### Work function, density of states near the Fermi level and surface energy of films that contain hafnium

The table lists the work function, density of states near the Fermi level and surface energy of 8 films that contain hafnium, calculated with PBEsol in Quantum ESPRESSO.

| crystal | crystal structure | film | work function (eV) | DOS within 0.2 eV of the Fermi level (states/eV per atom) | surface energy (J/m²) |
|---|---|---|---|---|---|
| ZrHfNbN3(110) | I4mm | 8.9 Å | 2.6 | 0.4 | 1.539 |
| HfTiNbN3(110) | I4mm | 4.4 Å | 3.0 | 0.5 | 1.499 |
| Hf2Ta3C5(010) | Immm | 9.0 Å | 3.7 | 0.2 | 1.767 |
| HfMoCN(11-20) | P3m1 | 4.5 Å | 3.9 | 0.8 | 2.948 |
| Hf3Ge2(100) | P4/mbm | 14.2 Å | 4.0 | 0.8 | 2.368 |
| HfAl2(10-10) | P6_3/mmc | 9.0 Å | 4.0 | 0.5 | 1.866 |
| Hf2Au(001) | I4/mmm | 11.5 Å | 4.1 | 1.4 | 2.897 |
| HfTiSi4(001) | P2/c | 8.4 Å | 4.2 | 0.5 | 2.377 |

HfTiNbN3(110) shows the lowest surface energy, 1.499 J/m², and HfMoCN(11-20) the highest, 2.948 J/m². In most pairs of crystals, the one with the higher density of states near the Fermi level also has the higher surface energy. Compare HfTiNbN3(110) with Hf2Ta3C5(010): HfTiNbN3(110) has the higher density of states near the Fermi level (0.5 states/eV per atom versus 0.2 states/eV per atom) but the lower surface energy (1.499 J/m² versus 1.767 J/m²).